## Distance to the site's neighbours, substitution energy and change in volume per atom of point defects in crystals that contain bromine

The distance to the site's neighbours, substitution energy and change in volume per atom shown below were computed for 7 point defects in crystals that contain bromine using PBE+D3(BJ) in the unnamed code.

```
crystal      crystal structure                      defect  mean distance to neighbours (Å)  substitution energy (eV)  change in volume (%)
Ti2BrN2Cl                 Pmm2   S-doped, cell of 24 atoms                           2.4091                     2.138                  -0.9
ZrHfBr8                     P2  Te-doped, cell of 40 atoms                           2.7271                     2.809                   0.6
Te6Br2O11                 Cmcm  Bi-doped, cell of 38 atoms                           2.2112                     0.318                   1.2
MoTe4Br                    P-1   P-doped, cell of 24 atoms                           2.6256                     0.863                  -2.4
Au2IBr                    Amm2  Te-doped, cell of 32 atoms                           2.6347                     0.854                  -0.8
Cd2BrCl3                  P3m1   O-doped, cell of 24 atoms                           2.2882                     1.937                  -1.4
NaLiNb2Br12                 Pc  Te-doped, cell of 32 atoms                           2.6675                     2.234                   1.3
```

Crystals with a higher substitution energy tend to have a larger distance to the site's neighbours as well. Among the departures from this tendency is S-doped Ti2BrN2Cl. Its substitution energy of 2.138 eV exceeds the 0.854 eV of Te-doped Au2IBr, whereas its distance to the site's neighbours (2.4091 Å) is smaller than the 2.6347 Å found for Te-doped Au2IBr. Among these crystals, Te-doped ZrHfBr8 has the highest substitution energy, at 2.809 eV, while Bi-doped Te6Br2O11 has the lowest, at 0.318 eV.

Each defect is treated as neutral, and its energy is defined relative to the pure elements, with which atoms are exchanged.